Crystals that contain iron: net spin moment per atom outside the frozen 4f shells, formation energy and volume per atom

The table lists the net spin moment per atom outside the frozen 4f shells, formation energy and volume per atom of 8 crystals that contain iron, calculated with PBE in VASP. No calculation enters the mean atomic mass, which follows from the formula.

| crystal | structure | net moment per atom, without frozen 4f (μB) | formation energy (eV/atom) | volume per atom (Å³) | mean atomic mass (u) |
|---|---|---|---|---|---|
| Ho3Fe4Ge4 | Immm | 0.000 | -0.50 | 17.1 | 91.7 |
| Tb4Fe3B6 | C2/m | 0.000 | -0.40 | 13.8 | 66.8 |
| TmAl6Fe6 | Immm | 0.768 | -0.39 | 14.0 | 51.2 |
| Tb2FeC4 | Ibam | 0.000 | -0.29 | 13.1 | 60.2 |
| ErMn4Fe2Sn6 | Cmm2 | 1.038 | -0.11 | 17.7 | 93.2 |
| Tb2Cr2Fe9Rh6 | R-3m | 1.010 | -0.10 | 14.5 | 81.2 |
| Sm4Fe3B5 | C2/m | 0.400 | -0.09 | 16.7 | 68.6 |
| NdSmFe17 | R3m | 2.094 | 0.03 | 13.8 | 65.5 |

Where the net spin moment per atom outside the frozen 4f shells is larger, the formation energy is mostly higher as well. ErMn4Fe2Sn6 runs against this: its net spin moment per atom outside the frozen 4f shells is larger than that of Sm4Fe3B5 (1.038 μB against 0.400 μB), but its formation energy is lower (-0.11 eV/atom against -0.09 eV/atom).